**Calculated ionisation energy and minimum direct gap of films with (11-20) faces**

The table lists ionisation energy and minimum direct gap for 9 films with (11-20) faces, calculated with PBEsol+D3 in SIESTA.

```
crystal          crystal structure    film  ionisation energy (eV)  minimum direct gap (eV)
GaInSb2(11-20)                P3m1   9.1 Å                     4.7                    1.214
CdS(11-20)                wurtzite   8.3 Å                     6.1                    2.075
CdTe(11-20)               wurtzite   6.9 Å                     5.4                    2.094
Zn3Te2Se(11-20)               P3m1   6.4 Å                     5.4                    1.982
InN(11-20)                wurtzite   9.0 Å                     5.4                    0.564
LaAuO2(11-20)                 R-3m   5.8 Å                     3.6                    2.114
CdO(11-20)                wurtzite   9.1 Å                     5.9                    0.654
MgZnSe2(11-20)                 R3m   8.2 Å                     6.0                    2.487
MgGeN2(11-20)                 P3m1  11.2 Å                     4.6                    0.606
```

The ionisation energy does not follow the minimum direct gap in any clear way. With almost equal minimum direct gaps, 2.075 eV and 2.114 eV, CdS(11-20) and LaAuO2(11-20) still differ clearly in ionisation energy: 6.1 eV against 3.6 eV.